This table covers 20 films that contain silicon. For each crystal it gives electron affinity and minimum direct gap. The values come from PBEsol calculations run in SIESTA.

```
crystal            crystal structure                              film  electron affinity (eV)  minimum direct gap (eV)
Ba2Si(111)              antifluorite                            18.5 Å                     0.5                    0.909
Si3Ge(11-20)                     R3m                   9.7 Å, H-capped                     3.6                    0.952
SiSn(100)                       Pmm2                  14.7 Å, H-capped                     3.5                    0.810
Si2Ge3Sn(100)                  I-4m2                   4.0 Å, H-capped                     3.1                    1.490
ZrSiSO3(110)                       –             9 Å, S at the surface                     4.4                    2.155
SiO2(001)                   P4_12_12                             7.0 Å                     4.5                    3.681
SrCaAl4Si4(11-20)                  –            8 Å, Sr at the surface                     3.0                    0.688
Si4H(0001)                         –  13 Å, H-capped, H at the surface                     3.8                    1.270
BaTlSiH(11-20)                  P3m1                            11.3 Å                     3.2                    0.736
SiGeO4(001)                   P2_1/c                             7.0 Å                     4.2                    2.833
Mg2SiO4(010)                    Pbam                             8.8 Å                     2.1                    3.686
Lu2Si2O7(110)                   C2/m                            10.6 Å                     2.4                    4.147
SiGe3(11-20)                    P3m1                   5.9 Å, H-capped                     2.9                    2.377
Si3Sn(100)                      Pmma                   4.0 Å, H-capped                     3.2                    1.855
ZrSiO4(110)                        –             9 Å, O at the surface                     3.6                    4.320
ZrSiSeO3(110)                      –            9 Å, Se at the surface                     4.2                    1.641
SiGe2Sn(11-20)                   R3m                   8.2 Å, H-capped                     3.4                    1.215
Si5Ge(010)                      Imm2                  11.6 Å, H-capped                     3.7                    0.859
LaNbSi2O8(100)                 I-4m2                            10.3 Å                     4.4                    2.504
Si3GeSn2(100)                   Imm2                   8.2 Å, H-capped                     3.5                    0.917
```

The minimum direct gap does not follow the electron affinity in any clear way here. For SiO2(001), the electron affinity is 4.5 eV. No other crystal in the table reaches this value. At the other end, Ba2Si(111) has the smallest electron affinity, 0.5 eV. Averaged over the 3 crystals that contain zirconium, the electron affinity is 4.1 eV. Averaged over the others, it is 3.2 eV.